In this example, 17 films with (100) faces are compared. Their density of states near the Fermi level and work function were calculated with r2SCAN+rVV10, using VASP. Before these calculations, the crystal structures had been relaxed with PBE.

```
crystal,crystal structure,film,DOS within 0.2 eV of the Fermi level (states/eV per atom),work function (eV)
LaNi2B2C(100),I4/mmm,5.7 Å,0.5,3.8
ScTaRu2Si2(100),Pmn2_1,6.0 Å,0.6,4.5
BaCuRuAs2(100),I-4m2,8.3 Å,0.6,3.6
CoPtGe2(100),Pmn2_1,7.2 Å,0.7,4.8
TiNiSi2(100),Pmn2_1,3.8 Å,0.6,4.6
NbMoAs4(100),C2/m,16.8 Å,0.4,4.8
CaAg(100),Cmcm,6.2 Å,0.6,3.3
WSi2(100),I4/mmm,6.5 Å,0.7,5.1
TiW2(100),Fmmm,4.8 Å,0.9,3.7
Al4RuMo(100),Cmmm,4.5 Å,0.8,4.5
TaW2Mo2(100),–,"13 Å, Ta at the surface",0.7,3.9
CoNiSiGe(100),P2_1,4.6 Å,0.6,4.7
In2Au(100),P4/nmm,3.5 Å,0.4,4.1
Nb2CN(100),C2/m,13.4 Å,0.4,3.5
Ti2SiC(100),Pmn2_1,4.5 Å,0.7,4.0
LaPd2Sb2(100),P4/nmm,7.1 Å,0.5,4.2
W3Mo2(100),–,"13 Å, W at the surface",0.7,4.5
```

In this table, density of states near the Fermi level and work function are not related in any clear way.